# Mean nearest-neighbour distance, work function and density of states near the Fermi level of films that contain gold

Using VASP with PBE, the mean nearest-neighbour distance, work function and density of states near the Fermi level were calculated for 9 films that contain gold, and the results are collected in the table below.

```
crystal          crystal structure                     film  mean nearest-neighbour distance (Å)  work function (eV)  DOS within 0.2 eV of the Fermi level (states/eV per atom)
CoAuSi2(100)                Pmn2_1                    5.3 Å                               2.2808               4.598                                                        0.5
TiCoAuMo(110)                 P4mm                    4.5 Å                               2.4777               4.413                                                        1.3
GaAuGe(111)                      –   7 Å, Ge at the surface                               2.6554               4.445                                                        0.5
CoAu4(311)                       –  12 Å, Co at the surface                               2.7176               5.084                                                        0.9
Ag2Au3Pd(11-20)                  –   9 Å, Pd at the surface                               2.7963               4.780                                                        0.3
AgAu(10-10)                   R-3m                    5.1 Å                               2.8133               4.787                                                        0.3
Au3Pd(100)                    C2/m                    9.4 Å                               2.8588               5.200                                                        0.4
SrAu2(11-20)                P6/mmm                    7.2 Å                               2.9314               3.499                                                        0.3
In2AuSn2(001)                 C2/m                    6.4 Å                               2.9638               4.102                                                        0.4
```

In2AuSn2(001) has the largest mean nearest-neighbour distance in the table (2.9638 Å), while the smallest mean nearest-neighbour distance belongs to CoAuSi2(100) (2.2808 Å). As a rough trend, the density of states near the Fermi level is lower for crystals whose mean nearest-neighbour distance is larger. In2AuSn2(001) and Ag2Au3Pd(11-20) go against this tendency. In2AuSn2(001) has the larger mean nearest-neighbour distance of the two (2.9638 Å against 2.7963 Å), but its density of states near the Fermi level (0.4 states/eV per atom) is higher than that of Ag2Au3Pd(11-20) (0.3 states/eV per atom).